Calculated minimum optical phonon frequency and mean nearest-neighbour distance for crystals that contain caesium

Below you'll find minimum optical phonon frequency and mean nearest-neighbour distance of 8 crystals that contain caesium, as calculated with SevenNet-0 in SevenNet 0.13.0.

\begin{tabular}{lrrr}
\hline
crystal & structure & min. optical phonon at Γ (cm⁻¹) & mean nearest-neighbour distance (Å) \\
\hline
CsPbCl3 & cubic perovskite & 20.6 & 3.108 \\
CsRb3Br2F2 & I4/mmm & -78.7 & 3.260 \\
Cs2LuTa2O8 & P4/mmm & -134.6 & 2.294 \\
Cs2PNO6 & Pm & 23.6 & 1.716 \\
CsSrH3 & cubic perovskite & 29.7 & 2.659 \\
Cs4HCl2F & Cmmm & -128.7 & 3.140 \\
Cs3FeF6 & Fm-3m & -60.8 & 2.349 \\
CsLiAu2Cl6 & I-4m2 & -188.0 & 2.636 \\
\hline
\end{tabular}

Of all entries, CsSrH3 shows the highest minimum optical phonon frequency, 29.7 cm⁻¹, and CsLiAu2Cl6 the lowest, −188.0 cm⁻¹. There's no obvious connection between minimum optical phonon frequency and mean nearest-neighbour distance in these numbers. If you see a negative value among the phonon frequencies, it stands for an imaginary frequency. So the structure in this form is not stable.